All values in the table below are results of calculations with PBE+D3(BJ) in VASP. They give the change in volume per atom and distance to the site's neighbours of 12 point defects in crystals that contain antimony.

```
crystal      crystal structure                                                                defect  change in volume (%)  mean distance to neighbours (Å)
Sb2Te3                    R-3m                                             I-doped, cell of 35 atoms                 0.836                           3.2126
BiSbTe3                   P2/m                                                              12.5% Pb                -0.004                           3.1865
Bi2Sb2Te5Se                R3m                                                                25% Pb                -0.948                           3.1714
Bi5Sb3                     R3m                                            Pb-doped, cell of 32 atoms                -0.246                           3.1079
AuSbTe2                    R3m                                            Pb-doped, cell of 28 atoms                 2.623                           3.0861
Sb2Te2Se                  R-3m  Bi-doped, −0.8% biaxial strain in the (0001) plane, cell of 35 atoms                 0.456                           3.0716
InSbTe3                    R3m                                                              4.76% Br                 0.657                           3.0619
Sb2S3                     R-3m  Bi-doped, +1.5% biaxial strain in the (0001) plane, cell of 35 atoms                 0.806                           3.0147
BiSbSe3                    R3m                                            Sn-doped, cell of 35 atoms                -0.333                           2.9109
BiSb5Te6                  P3m1                                                              6.67% Ge                -0.997                           2.7770
Sb4Se3S3                P2_1/m                                                              12.5% Cd                -2.230                           2.7767
VSbS4                    P-6m2                                            Hf-doped, cell of 24 atoms                 2.953                           2.5380
```

No systematic dependence of the distance to the site's neighbours on the change in volume per atom can be discerned among the crystals listed. The distance to the site's neighbours ranges from 2.5380 Å for Hf-doped VSbS4 to 3.2126 Å for I-doped Sb2Te3. Averaged over the 3 crystals that contain sulfur, the distance to the site's neighbours is 2.7765 Å, compared with 3.0651 Å for the others.